The table lists density of states near the Fermi level and work function for 11 single layers, calculated with vdW-DF-C09 in SIESTA 5.4.2. Prior to these calculations, all structures were relaxed with PBE+D3(BJ).

| crystal | DOS within 0.2 eV of the Fermi level (states/eV per atom) | work function (eV) |
|---|---|---|
| Ta2PdSe4S2 | 0.2 | 5.439 |
| ScNbSe2S2 | 0.2 | 5.823 |
| Hf2TiTe3Se3 | 0.3 | 4.984 |
| HfTe2 | 0.3 | 4.838 |
| Nb2CS2 | 0.3 | 5.534 |
| NbWMoS6 | 0.4 | 6.002 |
| TiTe2 | 0.5 | 4.908 |
| NbMoS4 | 0.5 | 6.152 |
| TiBrO | 0.5 | 4.666 |
| NbS2 | 0.9 | 6.150 |
| NbSe2 | 0.9 | 5.712 |

Work function ranges from 4.666 eV for TiBrO to 6.152 eV for NbMoS4. No clear relation between work function and density of states near the Fermi level is seen in this table. Of the crystals in the table, 6 contain niobium. Their mean work function is 5.896 eV, compared with 4.967 eV for the others.